# Density, elastic constant C11 and elastic constant C33 of crystals of space group R3

Collected here are 13 crystals of space group R3 together with their density, elastic constant C11 and elastic constant C33, as calculated in MACE with MACE-MPA-0.

| crystal | density (g/cm³) | C11 (GPa) | C33 (GPa) |
|---|---|---|---|
| Ti2MnZnO6 | 4.682 | 300.53 | 253.67 |
| ScGaO3 | 4.724 | 296.28 | 216.04 |
| Cr3FeSi4 | 5.511 | 323.33 | 269.42 |
| Zr3Ge3N8 | 5.513 | 172.72 | 221.55 |
| Mn2FeSnO6 | 5.527 | 226.58 | 228.81 |
| BaAl2SnO6 | 5.714 | 294.19 | 274.65 |
| TiNi2SnO6 | 5.747 | 293.95 | 259.17 |
| LaScRu2O6 | 6.468 | 233.87 | 129.31 |
| Ga3InO6 | 6.498 | 313.71 | 264.66 |
| Co3RhSi4 | 7.109 | 386.18 | 430.47 |
| ZnCdGePbO6 | 7.460 | 245.52 | 164.08 |
| Hf2AlCuO6 | 7.999 | 293.18 | 244.97 |
| InFeBi2O6 | 8.091 | 178.85 | 125.52 |

Knowing the density of one of these crystals tells us little about its elastic constant C11. The comparison of Cr3FeSi4 with Zr3Ge3N8 shows that a similar density (5.511 g/cm³ and 5.513 g/cm³) does not imply a similar elastic constant C11 (323.33 GPa and 172.72 GPa). The highest density belongs to InFeBi2O6 (8.091 g/cm³) and the lowest to Ti2MnZnO6 (4.682 g/cm³).